**Films with (110) faces and their calculated density of states near the Fermi level and maximum atomic spin moment**

This brief covers 10 films with (110) faces. Their density of states near the Fermi level and maximum atomic spin moment, as listed in the table, were calculated with LDA in VASP 6.6.1. The crystal structures had been relaxed beforehand with PBEsol.

```
crystal        crystal structure   film  DOS within 0.2 eV of the Fermi level (states/eV per atom)  max. spin moment of an atom (μB)
Mn2CoNi(110)              P4/mmm  8.1 Å                                                       1.22                             3.303
FeRh(110)              CsCl type  8.4 Å                                                       1.12                             3.090
Fe2PdPt(110)                Pmmm  6.5 Å                                                       0.95                             2.901
Fe3Si(110)                 Fm-3m  5.9 Å                                                       1.03                             2.461
LiTiFePt(110)              F-43m  6.2 Å                                                       1.07                             2.142
TiFe2Sn(110)             Heusler  8.4 Å                                                       1.04                             0.969
CoSi(110)              CsCl type  9.7 Å                                                       0.77                             0.346
VFe(110)               CsCl type  6.0 Å                                                       1.06                             0.043
V2MnFe(110)               P4/mmm  8.0 Å                                                       0.95                             0.001
Al2CoAg(110)              P4/mmm  8.1 Å                                                       0.50                             0.000
```

The density of states near the Fermi level ranges from 0.50 states/eV per atom for Al2CoAg(110) to 1.22 states/eV per atom for Mn2CoNi(110). Maximum atomic spin moment and density of states near the Fermi level broadly go together in this set, with a larger maximum atomic spin moment usually matched by a higher density of states near the Fermi level. Fe2PdPt(110) and VFe(110) run against this tendency. The maximum atomic spin moment of Fe2PdPt(110) is larger (2.901 μB against 0.043 μB), yet its density of states near the Fermi level is lower (0.95 states/eV per atom against 1.06 states/eV per atom).